**The density and formation energy of crystals of space group I4mm**

The table below lists the density and formation energy of 15 crystals of space group I4mm, calculated with PBEsol in VASP.

| crystal | density (g/cm³) | formation energy (eV/atom) |
|---|---|---|
| Ba3RhSbO7 | 6.923 | -2.091 |
| BaCu2AsP | 6.369 | -0.540 |
| Th4SeS3O4 | 9.146 | -3.101 |
| CoNiRu | 10.657 | 0.137 |
| HfTaNbN3 | 12.670 | -1.440 |
| LaIn2SiGe | 6.659 | -0.271 |
| MoSiGe | 7.742 | -0.395 |
| ZrPtGe3S7 | 4.574 | -0.295 |
| BaCuSnSe4 | 5.606 | -0.509 |
| LaAl3Cu | 4.901 | -0.475 |
| Ba4BiPO | 5.662 | -1.510 |
| Al3NiCu | 5.114 | -0.311 |
| Ca4AsPO | 3.084 | -1.745 |
| Fe4CoNi5Ru2 | 9.602 | 0.043 |
| Mg5TeSe2S2 | 3.837 | -1.210 |

Within this table, the density and the formation energy show no clear relation to each other. Of the crystals in the table, CoNiRu has the highest formation energy (0.137 eV/atom) and Th4SeS3O4 the lowest (-3.101 eV/atom). Averaged over the 4 crystals that contain oxygen, the formation energy is -2.112 eV/atom. For the others, the mean is -0.479 eV/atom.